**Calculated gap between filled and empty levels, maximum shift of a host atom and outward shift of the neighbours of point defects in crystals that contain niobium**

Listed here are 6 point defects in crystals that contain niobium with their gap between filled and empty levels, maximum shift of a host atom and outward shift of the neighbours, each obtained from a PBEsol calculation in Quantum ESPRESSO 7.5.

```
crystal     crystal structure                                             defect  gap between filled and empty levels (eV)  max. shift of a host atom (Å)  mean outward shift of neighbours (Å)
La2TaNbO8                  P2         La vacancy (site 2 of 2), cell of 23 atoms                                      0.26                           0.29                                 0.147
NbCu3Se2S2               Cmm2         Cu vacancy (site 2 of 2), cell of 31 atoms                                      0.00                           0.09                                 0.016
NbFeSb           half-Heusler                Nb-on-Sb antisite, cell of 24 atoms                                      0.31                           0.10                                -0.095
LiNbO3                    R3c                Nb-on-Li antisite, cell of 40 atoms                                      0.00                           0.14                                -0.020
NaLiNb2O6                  R3  Li-on-Nb antisite (site 1 of 2), cell of 40 atoms                                      0.00                           0.41                                 0.101
YNbO4                    P2/c                        Y vacancy, cell of 23 atoms                                      0.06                           0.32                                 0.167
```

No clear connection between gap between filled and empty levels and maximum shift of a host atom appears in these results.